The table below lists the Drude plasma energy, Young's modulus, Debye temperature and lattice parameter c of 10 crystals with the hcp structure, all calculated with r2SCAN in the unnamed code.

\begin{tabular}{lrrrr}
\hline
crystal & Drude plasma energy (eV) & Young's modulus (GPa) & elastic Debye temperature (K) & c (Å) \\
\hline
Zr & 4.043 & 106.1 & 291 & 5.167 \\
Al & 12.747 & 81.3 & 436 & 4.694 \\
Re & 7.670 & 470.7 & 398 & 4.468 \\
Lu & 4.089 & 74.9 & 187 & 5.454 \\
Ag & 9.254 & 82.3 & 221 & 4.798 \\
Tc & 8.330 & 376.6 & 488 & 4.383 \\
Ru & 8.988 & 528.2 & 574 & 4.265 \\
Na & 6.110 & 7.8 & 169 & 6.170 \\
Mg & 7.334 & 57.7 & 419 & 5.107 \\
Os & 8.616 & 692.1 & 483 & 4.320 \\
\hline
\end{tabular}

If we sort by Drude plasma energy, Al comes out on top with 12.747 eV and Zr ends up last with 4.043 eV. Now compare Drude plasma energy with lattice parameter c. On the whole, the crystals with a higher Drude plasma energy are the ones whose lattice parameter c is smaller. Compare Al and Os. Al has the higher Drude plasma energy, 12.747 eV against 8.616 eV. But its lattice parameter c, 4.694 Å, is larger than the 4.320 Å of Os. A further exception is found with Ag and Tc. Of the two, Ag has the higher Drude plasma energy, 9.254 eV compared with 8.330 eV for Tc, but its lattice parameter c is larger, at 4.798 Å against 4.383 Å.